## Calculated band gap and mean nearest-neighbour distance: crystals that contain scandium

Calculations with PBE in VASP gave band gap and mean nearest-neighbour distance for 11 crystals that contain scandium. The table collects the results. The mean atomic mass is not a calculated result. It follows from the formula.

| crystal | band gap (eV) | mean atomic mass (u) | mean nearest-neighbour distance (Å) |
|---|---|---|---|
| Cs2ScAuI6 (P4/mmm) | 0.000 | 126.9 | 3.12 |
| Mg3ScAg4 (P4/mmm) | 0.000 | 68.7 | 2.91 |
| ScCoRh (Imma) | 0.000 | 68.9 | 2.60 |
| ScHf3 (P6_3/mmc) | 0.000 | 145.1 | 3.13 |
| Y2ScAlN4 (P2/m) | 0.310 | 38.2 | 2.26 |
| YScIn2N4 (P1) | 0.752 | 52.4 | 2.30 |
| ScAlInN3 (I4mm) | 0.880 | 38.1 | 2.09 |
| Y2ScBN4 (Cm) | 1.599 | 36.2 | 1.78 |
| ScBiO3 (R3m) | 2.837 | 60.4 | 2.07 |
| ScAl4GaN6 (Cm) | 3.368 | 25.6 | 1.92 |
| LuScB2O6 (R-3) | 4.379 | 33.8 | 1.55 |

For ScAlInN3 the mean nearest-neighbour distance is 2.09 Å, close to the 2.07 Å of ScBiO3. The band gap of ScAlInN3, 0.880 eV, differs clearly from the 2.837 eV of ScBiO3. Crystals with a larger mean nearest-neighbour distance mostly have a smaller band gap. The rule has exceptions. The tendency fails for YScIn2N4 and Y2ScAlN4. The mean nearest-neighbour distance is 2.30 Å for YScIn2N4 and 2.26 Å for Y2ScAlN4. The band gap is 0.752 eV for YScIn2N4 and 0.310 eV for Y2ScAlN4, so that of YScIn2N4 is larger. Band gaps from PBE are typically too small compared with measurement.